**Computed defect formation energy and gap between filled and empty levels of selected point defects in crystals that contain tellurium**

Listed here are 6 point defects in crystals that contain tellurium with their defect formation energy and gap between filled and empty levels. I obtained every value from PBE+D3(BJ) calculations run in Quantum ESPRESSO.

```
crystal    crystal structure                                                defect  defect formation energy (eV)  gap between filled and empty levels (eV)
Al2TeSe                  R3m                          Se vacancy, cell of 27 atoms                           3.7                                      0.60
In4Te2SeS               P3m1                           S vacancy, cell of 31 atoms                           2.7                                      0.14
GaInTeSe                P3m1           Te vacancy (next to 3 Ga), cell of 31 atoms                           2.5                                      0.10
BiSbTe2Se                R3m                     Bi interstitial, cell of 31 atoms                           2.0                                      0.00
Sb4Te5Se                C2/m  Sb vacancy (next to 2 Se and 4 Te), cell of 29 atoms                           1.7                                      0.00
Sb4Te5S                   P1            Sb vacancy (site 1 of 4), cell of 29 atoms                           1.5                                      0.00
```

Crystals with a larger gap between filled and empty levels mostly have a higher defect formation energy as well. Among the 3 entries that contain antimony, the gap between filled and empty levels averages 0.00 eV. The remaining crystals average 0.28 eV. Each defect is neutral, and its energy assumes that atoms are exchanged with the pure elements.